# Crystals of the CdI2 type: computed lattice parameter a and elastic constant C12

For 8 crystals of the CdI2 type, the lattice parameter a and elastic constant C12 were calculated with optB88-vdW using CP2K. The values are given below. Unlike the other columns, the mean atomic mass is taken from the formula rather than from the calculations.

```
crystal  a (Å)  mean atomic mass (u)  C12 (GPa)
SiO2     2.705                  20.0      117.2
SiS2     3.314                  30.7       44.3
SnS2     3.754                  60.9       31.7
SiSe2    3.541                  62.0       35.1
TiSe2    3.563                  68.6       25.9
HfS2     3.619                  80.9       28.3
PtS2     3.596                  86.4       60.5
LiAu2    2.876                 133.6      112.9
```

Of all entries, SiO2 has the highest elastic constant C12, at 117.2 GPa, while TiSe2 has the lowest elastic constant C12, at 25.9 GPa. Lattice parameter a and elastic constant C12 run roughly against each other: the crystals with a larger lattice parameter a mostly have a lower elastic constant C12. Exceptions exist, such as SnS2 compared with TiSe2. The lattice parameter a of SnS2 (3.754 Å) is larger than that of TiSe2 (3.563 Å), but its elastic constant C12 (31.7 GPa) is higher than 25.9 GPa. The series SiO2 117.2 GPa, SiS2 44.3 GPa, SiSe2 35.1 GPa differs only in one element, taken from successive rows of the same group. The elastic constant C12 falls steadily along it. The mean elastic constant C12 is 41.2 GPa for the 4 crystals that contain sulfur and 72.8 GPa for all others in the table.